# A look at density of states near the Fermi level and change in volume per atom in point defects in crystals that contain palladium

Calculations with PBE in VASP give the density of states near the Fermi level and change in volume per atom of 19 point defects in crystals that contain palladium, collected in the table below.

```
crystal     crystal structure                                             defect  DOS within 0.4 eV of the Fermi level (states/eV per atom)  change in volume (%)
PdPtTe2                    Pm                                           12.5% Al                                                        0.2                 0.561
PdSi                     Pnma                                           12.5% Ga                                                        0.3                 0.714
PdPtSi2                Pmc2_1  6.25% Sn, +2.4% biaxial strain in the (010) plane                                                        0.3                 1.244
PdPt3Si4                   Pm                                             25% As                                                        0.3                 4.326
PdRuSi4                  R-3m                         As-doped, cell of 24 atoms                                                        0.3                 1.122
SrZnPdSi2               I-4m2                         Au-doped, cell of 25 atoms                                                        0.3                 0.743
BaPd2P2                P4/mmm                                             25% La                                                        0.3                −3.748
CdPd5Se                P4/mmm                                             20% Pt                                                        0.4                 0.212
HfTaPd2Si4                 Pm    12.5% Pt, −1% biaxial strain in the (100) plane                                                        0.4                −0.059
LaPd2As2               I4/mmm                         Pt-doped, cell of 25 atoms                                                        0.4                 0.234
LiPd2Sn               Heusler                         Fe-doped, cell of 32 atoms                                                        0.4                −0.646
In2Pd2Bi                 P3m1                                           8.33% Pb                                                        0.4                 1.189
CoPd2IrAs2             Pmn2_1                                             25% Ni                                                        0.5                −2.297
PdBi                NiAs type                         Cd-doped, cell of 32 atoms                                                        0.5                −0.768
CaPd2             cubic Laves                         Ni-doped, cell of 24 atoms                                                        0.6                −1.176
TiAlPdAs               Pmn2_1                                           12.5% Zn                                                        0.7                 0.380
FePd                     R-3m                                             25% Mn                                                        1.0                 1.857
LiPdPt6                P4/mmm                         Cd-doped, cell of 32 atoms                                                        1.1                 1.711
Pd2Ir               CdI2 type                         Cu-doped, cell of 27 atoms                                                        1.5                −0.371
```

PdPt3Si4 with 25% As tops the list for change in volume per atom with 4.326 %, while BaPd2P2 with 25% La comes last with −3.748 %. Knowing the change in volume per atom of a crystal here says little about its density of states near the Fermi level. Split the table in two. The 4 crystals that contain platinum average 1.960 % in change in volume per atom, the remainder −0.174 %.